## Mean nearest-neighbour distance and elastic constant C33 for a set of crystals that contain phosphorus

The table below lists the mean nearest-neighbour distance and elastic constant C33 of 15 crystals that contain phosphorus, calculated with PET-OMAD-S in UPET. The mean atomic mass in the table is not a result of the calculations but follows directly from the formula. Whether each of these crystals can be made is not settled by calculations like these, and some exist only on paper.

```
crystal     structure  mean nearest-neighbour distance (Å)  mean atomic mass (u)  C33 (GPa)
Rb4HgP2          R-3m                               2.9716                  86.3         37
RbBa2PCl2       P-6m2                               3.2071                  77.0         53
BaHg2AsP         P4mm                               2.7760                 128.9         55
Cd4P2Se         P-6m2                               2.4973                  84.4         64
CdGeSbP           R3m                               2.5237                  84.4         91
Ga2InAsP2        P4mm                               2.4932                  65.2         99
In8Sb4AsP3       P3m1                               2.6325                  98.3         99
ZnSnAsP           R3m                               2.4485                  72.5        107
LuAlP2           P3m1                               2.4312                  66.0        116
AlGa4P5           I-4                               2.3565                  46.1        119
GaInP2            R3m                               2.4045                  61.6        137
Ga3InB2P6       P-4m2                               2.2074                  44.3        174
Zr3PC             R3c                               2.3446                  63.3        217
Ga6AsPN4         P3m1                               2.0316                  48.4        250
MoP            I4_1md                               2.4385                  63.5        287
```

The lowest elastic constant C33 is obtained for Rb4HgP2 (37 GPa) and the highest elastic constant C33 for MoP (287 GPa). Where a crystal has a larger mean nearest-neighbour distance than another, its elastic constant C33 is in most cases lower. Exceptions exist, such as MoP compared with AlGa4P5. The mean nearest-neighbour distance of MoP (2.4385 Å) is larger than that of AlGa4P5 (2.3565 Å), but its elastic constant C33 (287 GPa) is higher than 119 GPa. The same is seen when In8Sb4AsP3 is compared with Cd4P2Se. Although the mean nearest-neighbour distance of In8Sb4AsP3 is larger (2.6325 Å vs. 2.4973 Å), the elastic constant C33 of In8Sb4AsP3 is higher, at 99 GPa compared with 64 GPa for Cd4P2Se.